## Change in volume per atom and distance to the site's neighbours computed for a set of germanium-doped crystals

We calculated change in volume per atom and distance to the site's neighbours for 9 germanium-doped crystals. All values come from GFN1-xTB calculations carried out in tblite.

| crystal | crystal structure | defect | change in volume (%) | mean distance to neighbours (Å) |
|---|---|---|---|---|
| Al3Ga2As5 | R3m | Ge-doped, cell of 30 atoms | 1.61 | 2.540 |
| AlGa5As6 | C222 | Ge-doped, cell of 24 atoms | 0.76 | 2.599 |
| AlInP2 | I-42d | Ge-doped, cell of 32 atoms | -1.09 | 2.491 |
| Si3Sn | P-3m1 | Ge-doped, cell of 32 atoms | 0.38 | 2.504 |
| Ga4As3P | R3m | Ge-doped, −0.5% biaxial strain in the (0001) plane, cell of 32 atoms | 0.59 | 2.537 |
| AlGa4As5 | R3m | Ge-doped, cell of 30 atoms | 0.81 | 2.585 |
| AlGa2As3 | Cm | Ge-doped, cell of 24 atoms | 1.22 | 2.624 |
| Al3AsP2 | I-4m2 | Ge-doped, cell of 30 atoms | 0.87 | 2.564 |
| Al2Ga3SbAs4 | R3m | Ge-doped, cell of 30 atoms | 0.51 | 2.518 |

Crystals with a larger change in volume per atom tend to have a larger distance to the site's neighbours as well, though not in every case. The tendency does not hold for Ge-doped Al3Ga2As5 and Ge-doped AlGa5As6. Although the change in volume per atom of Ge-doped Al3Ga2As5 is larger (1.61 % compared with 0.76 %), its distance to the site's neighbours of 2.540 Å is smaller than the 2.599 Å of Ge-doped AlGa5As6. In change in volume per atom, the table spans from Ge-doped AlInP2, at -1.09 %, up to Ge-doped Al3Ga2As5, at 1.61 %. Averaged over the 6 crystals that contain gallium, the change in volume per atom is 0.92 %, while the remaining crystals average 0.05 %.